**Calculated degree of spin polarisation near the Fermi level, maximum atomic spin moment and density of states near the Fermi level for crystals that contain vanadium**

The table below lists the degree of spin polarisation near the Fermi level, maximum atomic spin moment and density of states near the Fermi level of 15 crystals that contain vanadium, which I calculated with revTPSS in VASP. Before these calculations, all structures had been relaxed with PBEsol. Unlike the calculated columns, the mean atomic mass needs nothing beyond the formula.

```
crystal       structure  mean atomic mass (u)  degree of spin polarisation (%)  max. spin moment of an atom (μB)  DOS within 0.2 eV of the Fermi level (states/eV per atom)
VPt4Si3              Pm                 114.4                             14.6                              1.59                                                      0.490
NbVO4              Cmmm                  34.6                             79.6                              1.58                                                      0.432
V2RuBiO6             R3                  50.8                              2.4                              1.42                                                      0.765
ZrVN2            P4/mmm                  42.5                             45.1                              1.26                                                      0.626
VNi2Pd3SiGe2         Pm                  73.4                             19.4                              1.20                                                      0.608
VO2            P4_2/mnm                  27.6                             99.2                              1.05                                                      0.450
VO2              rutile                  27.6                             99.2                              1.04                                                      0.445
Zr2VRu3Si3         Amm2                  69.0                             20.4                              1.03                                                      0.588
VPb2BiO6         P4/mmm                  77.0                             30.1                              0.95                                                      0.071
VMoN2            P4/mmm                  43.7                             13.4                              0.91                                                      0.745
CaVPbO4            I4mm                  51.7                             85.1                              0.91                                                      0.261
VNi2PtSi4            Pm                  59.5                              0.2                              0.79                                                      0.482
BaCaVO4            I4mm                  41.8                             85.6                              0.78                                                      0.357
SrCaVO4            I4mm                  34.7                             83.9                              0.77                                                      0.300
VPd3             I4/mmm                  92.6                             29.4                              0.52                                                      0.785
```

There is no consistent pattern linking density of states near the Fermi level to maximum atomic spin moment among these entries.